## Effective electron masses in crystals of three elements

Calculations with LDA in Quantum ESPRESSO give the effective electron masses shown here. The set holds 13 crystals of three elements. One column is different. The mean atomic mass comes from the formula, not from the calculations.

```
crystal	mean atomic mass (u)	electron mass (mₑ)
Y3Al5N8 (Cmm2)	32	0.41
Mg2TiO4 (P4_122)	23	3.86
AlAgTe2 (I-42d)	98	0.10
Li2TeO3 (Cc)	32	0.92
MgSn2Br6 (P-31m)	82	0.34
InBO3 (R-3c)	35	0.47
CsLaS2 (R-3m)	84	0.53
Zr2GeO6 (Immm)	39	0.52
LaTaO4 (Cmc2_1)	64	1.18
CaSiO3 (Pnma)	23	0.49
HfNiSn (half-Heusler)	119	0.49
TaCoSn (half-Heusler)	120	1.19
AlBN2 (P-6m2)	16	0.72
```

Effective electron mass spans from 0.10 mₑ for AlAgTe2 to 3.86 mₑ for Mg2TiO4. So Mg2TiO4 has the largest effective electron mass and AlAgTe2 the smallest effective electron mass. Compare mean atomic mass with effective electron mass. No clear pattern emerges in this table.